A look at maximum atomic spin moments in crystals of four elements

None of the values below were measured. The maximum atomic spin moments of these 10 crystals of four elements were calculated with LDA in CP2K. The structures themselves come from an earlier relaxation with PBE+D3(BJ). Mean atomic mass comes straight from the formula rather than from the calculations.

| crystal | structure | max. spin moment of an atom (μB) | mean atomic mass (u) |
|---|---|---|---|
| MnBiSbTe4 | R3m | 4.565 | 128 |
| MnInBiTe4 | R3m | 4.462 | 127 |
| MnBi2Te2Se2 | R-3m | 4.655 | 127 |
| CrMoGe2Te6 | R3 | 0.000 | 106 |
| VAlAs2I2 | Cm | 0.000 | 80 |
| MnCdAsCl | P-6m2 | 4.801 | 69 |
| VSnSeS3 | P2_1/m | 0.925 | 57 |
| VSnSeS3 | Cm | 0.805 | 57 |
| MnZnPCl | R3m | 4.638 | 47 |
| VAlSe2O2 | P-6m2 | 0.388 | 45 |

Take MnBiSbTe4 and MnZnPCl. Their maximum atomic spin moments almost coincide at 4.565 μB and 4.638 μB, but their mean atomic masses, 128 u and 47 u, are clearly apart. No clear pattern links maximum atomic spin moment and mean atomic mass among these crystals. Among the 5 crystals that contain manganese, the mean maximum atomic spin moment is 4.624 μB. For all the others it is 0.424 μB.